Calculated defect formation energy, maximum shift of a host atom and outward shift of the neighbours of germanium vacancies in crystals that contain tin

The defect formation energy, maximum shift of a host atom and outward shift of the neighbours in this table rest on calculations with PBEsol in VASP and cover 13 germanium vacancies in crystals that contain tin.

\begin{tabular}{lrrrrr}
\hline
crystal & crystal structure & defect & defect formation energy (eV) & max. shift of a host atom (Å) & mean outward shift of neighbours (Å) \\
\hline
SiGe3Sn2 & P3m1 & Ge vacancy (next to 1 Ge and 3 Sn), cell of 23 atoms & 1.59 & 0.38 & -0.357 \\
SiGeSn2 & P-4m2 & Ge vacancy, +0.5\% biaxial strain in the (001) plane, cell of 31 atoms & 1.84 & 0.45 & -0.361 \\
Ge3Sn2Te2Se3 & Cm & Ge vacancy (site 1 of 3), cell of 29 atoms & 0.50 & 0.25 & 0.023 \\
Ge2SnS3 & P3m1 & Ge vacancy (site 2 of 2), cell of 23 atoms & 0.41 & 0.25 & 0.095 \\
Si3GeSn2 & P3m1 & Ge vacancy, cell of 23 atoms & 2.06 & 1.17 & -0.512 \\
HfSi2Ge2SnN8 & P1 & Ge vacancy (site 1 of 2), cell of 27 atoms & 6.01 & 0.92 & 0.356 \\
GeSn & P-3m1 & Ge vacancy (next to 1 Ge and 3 Sn), cell of 31 atoms & 1.49 & 0.79 & -0.373 \\
Si3Ge4Sn3 & R3m & Ge vacancy (next to 3 Ge and 1 Sn), cell of 29 atoms & 2.29 & 0.77 & -0.349 \\
Si3Ge3Sn2 & Cm & Ge vacancy (next to 2 Ge and 2 Si), cell of 31 atoms & 1.81 & 2.06 & -0.582 \\
Si2Ge3SnN8 & C2 & Ge vacancy (site 1 of 2), cell of 27 atoms & 8.36 & 0.47 & 0.125 \\
Si7Ge8Sn & Pm & Ge vacancy (site 5 of 8), cell of 31 atoms & 2.32 & 2.07 & -0.607 \\
Si5Ge6Sn & P3m1 & Ge vacancy (site 1 of 6), cell of 35 atoms & 2.57 & 2.09 & -0.618 \\
GeSnSeS & R3m & Ge vacancy, cell of 27 atoms & 0.53 & 0.20 & 0.119 \\
\hline
\end{tabular}

At 8.36 eV, the defect formation energy of the Ge vacancy in Si2Ge3SnN8 is the highest in the table. The lowest defect formation energy belongs to the Ge vacancy in Ge2SnS3, with 0.41 eV. In most pairs of crystals, the one with the higher defect formation energy also has the larger maximum shift of a host atom. Compared with the Ge vacancy in Si3Ge3Sn2, the Ge vacancy in Si2Ge3SnN8 has a higher defect formation energy (8.36 eV against 1.81 eV) and still a maximum shift of a host atom that is smaller (0.47 Å against 2.06 Å). The 9 crystals that contain silicon have a mean defect formation energy of 3.21 eV, the others a mean of 0.73 eV. The defect formation energy hardly differs between the Ge vacancy in Si3Ge4Sn3 and the Ge vacancy in Si7Ge8Sn, at 2.29 eV and 2.32 eV, while the maximum shift of a host atom differs clearly, at 0.77 Å and 2.07 Å. The defects are neutral, and their energies refer to atoms exchanged with the pure elements.